### Computed values of change in volume per atom and distance to the site's neighbours for sodium-doped crystals that contain oxygen

In the table I have put together the change in volume per atom and distance to the site's neighbours of 12 sodium-doped crystals that contain oxygen. I calculated every value myself in the unnamed code at the HSE06 level.

```
crystal   crystal structure                      defect  change in volume (%)  mean distance to neighbours (Å)
KNbO3                  Amm2  Na-doped, cell of 30 atoms                  -0.8                            2.836
SrO2                   Cmcm  Na-doped, cell of 48 atoms                  -0.1                            2.601
CaRuO3               P6_322  Na-doped, cell of 30 atoms                   0.6                            2.437
Ag3SO4F               P-43m  Na-doped, cell of 36 atoms                  -0.7                            2.435
Ca2Nb2O7              Fd-3m  Na-doped, cell of 44 atoms                   0.1                            2.348
ZrO2                 P2_1/c  Na-doped, cell of 24 atoms                   1.9                            2.309
TiO2               I4_1/amd  Na-doped, cell of 54 atoms                   3.3                            2.289
Ta2O5                  C2/c  Na-doped, cell of 28 atoms                   4.6                            2.251
SiO2                 P3_221  Na-doped, cell of 27 atoms                   4.7                            2.239
RuO2               P4_2/mnm  Na-doped, cell of 24 atoms                   2.6                            2.190
Li7TaO6                  R3  Na-doped, cell of 28 atoms                   3.6                            2.189
GeO2               P4_2/mnm  Na-doped, cell of 48 atoms                   2.8                            2.100
```

When I compared the change in volume per atom with the distance to the site's neighbours, a larger change in volume per atom was most of the time linked to a smaller distance to the site's neighbours. For Na-doped Ta2O5 and Na-doped GeO2, the relation is reversed. The change in volume per atom of Na-doped Ta2O5 is larger (4.6 % against 2.8 %), but its distance to the site's neighbours is larger (2.251 Å against 2.100 Å). The comparison of Na-doped TiO2 with Na-doped RuO2 breaks the tendency too: Na-doped TiO2 has a larger change in volume per atom, 3.3 % rather than 2.6 %, but a distance to the site's neighbours that is larger, 2.289 Å rather than 2.190 Å.